For 7 point defects in crystals that contain arsenic I computed the outward shift of the neighbours and defect formation energy with r2SCAN. The calculations were carried out in VASP 6.6.1, and the table summarizes the results.

| crystal | crystal structure | defect | mean outward shift of neighbours (Å) | defect formation energy (eV) |
|---|---|---|---|---|
| RuAs2 | Pnnm | As-on-Ru antisite, cell of 24 atoms | 0.129 | 5.06 |
| Al3As2P | Imm2 | Al vacancy (next to 2 As and 2 P), cell of 29 atoms | -0.009 | 5.03 |
| Nb2AsP | Cm | Nb vacancy (site 1 of 4), cell of 23 atoms | -0.015 | 4.19 |
| Ga4In2As3P3 | Cm | As-on-In antisite (next to 4 As), cell of 24 atoms | -0.007 | 1.90 |
| LiMgAs | half-Heusler | Mg-on-Li antisite, cell of 48 atoms | -0.021 | 1.65 |
| Al3In3Sb4As2 | P3m1 | Al-on-In antisite (site 1 of 3), cell of 48 atoms | -0.130 | -0.10 |
| In3SbAs2 | Cm | As-on-Sb antisite (site 2 of 2), cell of 24 atoms | -0.118 | -0.36 |

The defect formation energy and the outward shift of the neighbours broadly go together in this table. A higher defect formation energy usually comes with a larger outward shift of the neighbours. This does not hold for the Al vacancy in Al3As2P and the As-on-In antisite in Ga4In2As3P3. Although the Al vacancy in Al3As2P has the higher defect formation energy (5.03 eV against 1.90 eV), its outward shift of the neighbours (-0.009 Å) is smaller than that of the As-on-In antisite in Ga4In2As3P3 (-0.007 Å). The crystals the As-on-Ru antisite in RuAs2 and the Al vacancy in Al3As2P have nearly the same defect formation energy, 5.06 eV and 5.03 eV, yet their outward shifts of the neighbours differ clearly, 0.129 Å against -0.009 Å. The calculated outward shift of the neighbours is smallest for the Al-on-In antisite in Al3In3Sb4As2, with -0.130 Å, and largest for the As-on-Ru antisite in RuAs2, with 0.129 Å. Averaged over the 3 crystals that contain indium, the outward shift of the neighbours is -0.085 Å. For the other crystals the mean is 0.021 Å.

All defects are neutral, and their energies refer to atoms exchanged with the pure elements.